Computed formation energy and density of states near the Fermi level for crystals that contain nickel

In Quantum ESPRESSO 7.5, with PBEsol, the formation energy and density of states near the Fermi level were calculated for 11 crystals that contain nickel, and the table reports the results. From the formula alone follows the mean atomic mass, which is therefore not a calculated quantity.

| crystal | structure | formation energy (eV/atom) | DOS within 0.2 eV of the Fermi level (states/eV per atom) | mean atomic mass (u) |
|---|---|---|---|---|
| FeNiB2 | I-4m2 | -0.3671 | 0.61 | 34 |
| MnAlNi2 | Heusler | -0.3716 | 0.66 | 50 |
| MnFeCo2Ni | Fmm2 | 0.1073 | 1.42 | 57 |
| FeCoNi | Imm2 | 0.0097 | 1.09 | 58 |
| Mn3NiAs | P4/mmm | 0.7994 | 0.80 | 60 |
| SrNiAgP2 | I-4m2 | -0.5691 | 0.30 | 63 |
| ZrInNi2 | P6_3/mmc | -0.4296 | 0.66 | 81 |
| HfNiSiGe | Pmn2_1 | -0.4983 | 0.32 | 84 |
| Fe5Ni3Pt2 | P2/m | -0.0992 | 0.64 | 85 |
| Zn4CdNiAu2 | R-3m | -0.1344 | 0.31 | 103 |
| Ni3Pt3Sb2 | P-4m2 | -0.1465 | 0.90 | 126 |

Among these crystals, Mn3NiAs has the highest formation energy, at 0.7994 eV/atom, while SrNiAgP2 has the lowest, at -0.5691 eV/atom. Where the density of states near the Fermi level is higher, the formation energy is usually higher too. Compare ZrInNi2 and Zn4CdNiAu2. Although the density of states near the Fermi level of ZrInNi2 is higher (0.66 states/eV per atom against 0.31 states/eV per atom), its formation energy (-0.4296 eV/atom) is lower than the -0.1344 eV/atom of Zn4CdNiAu2. Likewise, FeCoNi has a higher density of states near the Fermi level than Mn3NiAs (1.09 states/eV per atom and 0.80 states/eV per atom, respectively), but the formation energy of FeCoNi is lower, at 0.0097 eV/atom against 0.7994 eV/atom. On average, the formation energy is 0.1784 eV/atom for the 3 crystals that contain manganese and -0.2793 eV/atom for the rest.